**Table of crystals of space group R3 with their shear modulus, bulk modulus and volume per atom**

Below you'll find shear modulus, bulk modulus and volume per atom for 14 crystals of space group R3. These are calculated values (PET-MAD-S 1.6, run in UPET).

| crystal | shear modulus (GPa) | bulk modulus (GPa) | volume per atom (Å³) |
|---|---|---|---|
| Al7As6P | 41 | 69.56 | 22.6 |
| Ta3W4 | 83 | 192.94 | 16.7 |
| LuGaO3 | 65 | 153.41 | 11.9 |
| ScGaO3 | 83 | 170.05 | 11.1 |
| GeSn6C5 | 65 | 109.24 | 17.8 |
| CuPdSn2 | 24 | 90.00 | 19.5 |
| LuAlGa2S6 | 31 | 87.33 | 19.3 |
| GaInO3 | 76 | 160.22 | 11.5 |
| ScAlGa2S6 | 35 | 92.53 | 18.7 |
| Al3Pd4Sn | 55 | 138.81 | 15.4 |
| Ru4SiGe3 | 68 | 154.95 | 14.1 |
| Ca4Si6BC | 36 | 77.44 | 18.0 |
| Ru4SiPb3 | 42 | 113.61 | 17.8 |
| Ag3SBr | 9 | 38.46 | 22.8 |

Crystals with a higher bulk modulus mostly have a higher shear modulus as well, though not in every case. CuPdSn2 and Al7As6P go against it. The bulk modulus of CuPdSn2 is higher than that of Al7As6P (90.00 GPa and 69.56 GPa), but the shear modulus of CuPdSn2 is lower: 24 GPa compared with 41 GPa. Split the table by whether the crystals contain sulfur: the 3 that do average 25 GPa in shear modulus, the others 58 GPa.